# Calculated volume per atom and Young's modulus of crystals of space group Pmn2_1

In the table, 11 crystals of space group Pmn2_1 are listed together with their volume per atom and Young's modulus, obtained from PET-MAD-S 1.6 calculations performed in UPET.

```
crystal    volume per atom (Å³)  Young's modulus (GPa)
Pd2GeSn                    17.8                  90.97
HfIrSi2                    15.1                 168.67
HfPtSi2                    15.4                 159.40
Zr2AlSb                    21.2                 153.37
CdPbTe2                    32.7                  31.87
ScNbB2                     12.1                 339.10
ZnAlPd4                    14.3                 149.55
TaPtSi2                    15.8                 117.62
CdHgS2                     25.8                  38.96
Zr2SiAs                    18.5                 128.65
Ag3Au3Sn2                  19.2                  43.19
```

The smallest volume per atom was calculated for ScNbB2, 12.1 Å³, whereas CdPbTe2 reaches the largest volume per atom in the set, 32.7 Å³. An inverse relation between Young's modulus and volume per atom is observed: a higher Young's modulus mostly goes with a smaller volume per atom. A counterexample is Zr2AlSb, whose Young's modulus (153.37 GPa) is higher than that of Pd2GeSn (90.97 GPa) but whose volume per atom (21.2 Å³) is larger than the value for Pd2GeSn (17.8 Å³).